Calculated minimum direct gap and effective hole mass of crystals of four elements

We calculated the minimum direct gap and effective hole mass of 7 crystals of four elements with HSE06, using the unnamed code, and collected the results in the table below. We took structures that had already been relaxed with PBEsol. We list the mean atomic mass for reference. It is taken from the formula rather than computed.

| crystal | structure | minimum direct gap (eV) | hole mass (mₑ) | mean atomic mass (u) |
|---|---|---|---|---|
| La2MgHfO6 | R3 | 6.438 | 1.080 | 58 |
| Mg2ZnHg3O6 | C2/m | 3.146 | 1.624 | 68 |
| Sr2ZnAsP | Cmc2_1 | 1.318 | 0.347 | 69 |
| TiMnRhGe | F-43m | 1.530 | 0.358 | 70 |
| Mg2CdHg3O6 | C2/m | 3.141 | 1.569 | 72 |
| Cd2Sn2Sb3P | C2 | 0.343 | 0.060 | 107 |
| Tl2HgSiTe4 | I-42m | 0.839 | 0.373 | 143 |

Of all the crystals listed, Mg2ZnHg3O6 has the largest effective hole mass at 1.624 mₑ, while Cd2Sn2Sb3P has the smallest at 0.060 mₑ. On the whole, the effective hole mass goes up with the minimum direct gap: where the minimum direct gap is larger, the effective hole mass is mostly larger too. One exception is La2MgHfO6 compared with Mg2ZnHg3O6: La2MgHfO6 has the larger minimum direct gap of the two (6.438 eV against 3.146 eV), yet its effective hole mass is smaller (1.080 mₑ against 1.624 mₑ). Among the 3 crystals that contain magnesium, the mean effective hole mass comes to 1.424 mₑ. The other crystals reach a mean of 0.284 mₑ.